13 crystals that contain hafnium are listed below with their mean nearest-neighbour distance, elastic constant C13, shear modulus and elastic constant C44. All values were calculated with SevenNet-0 in SevenNet.

| crystal | mean nearest-neighbour distance (Å) | C13 (GPa) | shear modulus (GPa) | C44 (GPa) |
|---|---|---|---|---|
| Hf2Ti2TaN5 (R3m) | 2.184 | 250.64 | 89.5 | 145.5 |
| Sr2HfTiO6 (P4/mmm) | 2.155 | 93.04 | 97.4 | 89.2 |
| ZrHfN2 (P4/mmm) | 2.288 | 166.69 | 98.6 | 73.3 |
| ZrHfGe2O8 (I-4m2) | 1.828 | 126.94 | 79.6 | 71.5 |
| HfTa2Nb2N5 (I4mm) | 2.195 | 226.79 | 106.7 | 70.5 |
| Hf2P (P-62m) | 2.699 | 114.39 | 52.4 | 67.0 |
| MgHfO3 (R-3) | 2.046 | 87.06 | 68.4 | 65.5 |
| ZrHfPb2O6 (P4/mmm) | 2.255 | 92.85 | 74.1 | 59.1 |
| HfTiSiGeO8 (I-4m2) | 1.763 | 146.18 | 77.8 | 58.0 |
| LiHf2InO6 (R3) | 2.060 | 59.11 | 51.3 | 43.9 |
| YZr3HfAlN2 (P3m1) | 2.464 | 96.44 | 41.6 | 34.2 |
| HfZn4SiO8 (I-4) | 1.851 | 99.81 | 28.4 | 33.7 |
| Zr2HfMoO8 (P-4m2) | 2.110 | 71.09 | 48.7 | 13.4 |

A higher shear modulus mostly goes with a higher elastic constant C44 in this table. Compare HfTa2Nb2N5 and Hf2Ti2TaN5: shear modulus 106.7 GPa against 89.5 GPa, elastic constant C44 70.5 GPa against 145.5 GPa. Despite the higher shear modulus, HfTa2Nb2N5 has the lower elastic constant C44.